**Crystals that contain tungsten: formation energy, mean nearest-neighbour distance and density**

The table lists 15 crystals that contain tungsten with their formation energy, mean nearest-neighbour distance and density. All values were calculated with r2SCAN+rVV10 in the unnamed plane-wave code.

| crystal | structure | formation energy (eV/atom) | mean nearest-neighbour distance (Å) | density (g/cm³) |
|---|---|---|---|---|
| WS3 | P4/nmm | -0.17 | 2.2117 | 4.023 |
| Na4WMoO8 | F-43m | -2.31 | 1.9435 | 4.514 |
| WMo3O12 | Pm | -2.12 | 1.7612 | 5.590 |
| Li2WGeO6 | P4/m | -2.11 | 1.9689 | 6.089 |
| Ti2WTe2Se2S2 | P3m1 | -0.85 | 2.5658 | 6.125 |
| Zr2VWO8 | Cmmm | -3.04 | 1.9738 | 6.312 |
| Ti3W2MoSe12 | P-62m | -0.90 | 2.5436 | 6.696 |
| Li2WPbO6 | P4/m | -1.79 | 2.0132 | 7.007 |
| SrW2O6 | C2/m | -2.59 | 1.9644 | 7.349 |
| Re3WO12 | Pmm2 | -1.78 | 1.7954 | 8.072 |
| WMoTe4 | Cmm2 | -0.18 | 2.7194 | 8.311 |
| NbW3Te4Se4 | P3m1 | -0.41 | 2.6172 | 8.663 |
| WTe2 | R3m | -0.08 | 2.7226 | 9.381 |
| W2Te3Se | P3m1 | -0.19 | 2.6628 | 9.440 |
| Ir4W | I4/m | -0.19 | 2.6956 | 22.044 |

The highest density in the table belongs to Ir4W, at 22.044 g/cm³. The lowest belongs to WS3, at 4.023 g/cm³. The density and the mean nearest-neighbour distance tend to rise together. Where the density is higher, the mean nearest-neighbour distance is mostly larger too.

Re3WO12 and WS3 form an exception. The density of Re3WO12 is 8.072 g/cm³, against 4.023 g/cm³ for WS3. The mean nearest-neighbour distance of Re3WO12 is 1.7954 Å, which is smaller than the 2.2117 Å of WS3. Li2WGeO6 and Ti2WTe2Se2S2 have nearly the same density, at 6.089 g/cm³ and 6.125 g/cm³. Their values of the mean nearest-neighbour distance differ clearly, at 1.9689 Å and 2.5658 Å.